## Results for crystals of space group P4/mmm: Fermi velocity and density of states near the Fermi level

We calculate Fermi velocity and density of states near the Fermi level for 6 crystals of space group P4/mmm with RPBE, running VASP 6.6.1, and list the results below. The structures come from an earlier relaxation with PBE, a different method from the one used here. Mean atomic mass needs no calculation. The formula fixes it.

```
crystal  mean atomic mass (u)  mean Fermi velocity (×10⁵ m/s)  DOS within 0.2 eV of the Fermi level (states/eV per atom)
NiRu                     79.9                             3.5                                                        1.4
Zn2CoMo                  71.4                             2.7                                                        1.0
Hf2CuPt                 153.9                             3.5                                                        0.8
ZrTiN2                   41.8                             7.0                                                        0.4
Zr2CN                    52.1                             7.9                                                        0.3
ZrHfCN                   73.9                             8.5                                                        0.2
```

The Fermi velocity is highest for ZrHfCN (8.5 ×10⁵ m/s) and lowest for Zn2CoMo (2.7 ×10⁵ m/s). The table shows the Fermi velocity mostly running against the density of states near the Fermi level: higher density of states near the Fermi level, lower Fermi velocity.

Compare NiRu with Zn2CoMo: the density of states near the Fermi level of NiRu is higher (1.4 states/eV per atom against 1.0 states/eV per atom), and still its Fermi velocity is higher, at 3.5 ×10⁵ m/s against 2.7 ×10⁵ m/s. Averaged over the 3 crystals that contain zirconium, the Fermi velocity is 7.8 ×10⁵ m/s, against 3.2 ×10⁵ m/s for the rest.